Below are 9 single layers with their ionisation energy, electron affinity and band gap, as calculated in Quantum ESPRESSO 7.5 with LDA. The crystal structures had been relaxed with PBEsol before these calculations.

```
crystal     ionisation energy (eV)  electron affinity (eV)  band gap (eV)
SnS                          4.654                   3.429           1.23
Ge2SeS                       4.634                   3.585           1.05
GeSnSe2                      4.603                   3.640           0.96
W2MoS6                       6.016                   4.167           1.85
PbPS3                        6.228                   4.187           2.04
PbPTe3                       5.293                   4.290           1.00
PbPSe3                       5.789                   4.384           1.41
Pt3TeSe3S2                   5.911                   4.556           1.35
HfPtS4                       6.251                   5.048           1.20
```

PbPS3 comes out with the largest band gap, at 2.04 eV, while GeSnSe2 has the smallest band gap, at 0.96 eV. There is a rough trend that the band gap is larger where the ionisation energy is higher. HfPtS4 and PbPSe3 do not follow this. The ionisation energy of HfPtS4 is higher (6.251 eV versus 5.789 eV), but its band gap of 1.20 eV is smaller than the 1.41 eV of PbPSe3. PbPS3 and HfPtS4 are a good example that a similar ionisation energy does not mean a similar band gap: 6.228 eV and 6.251 eV, but 2.04 eV and 1.20 eV.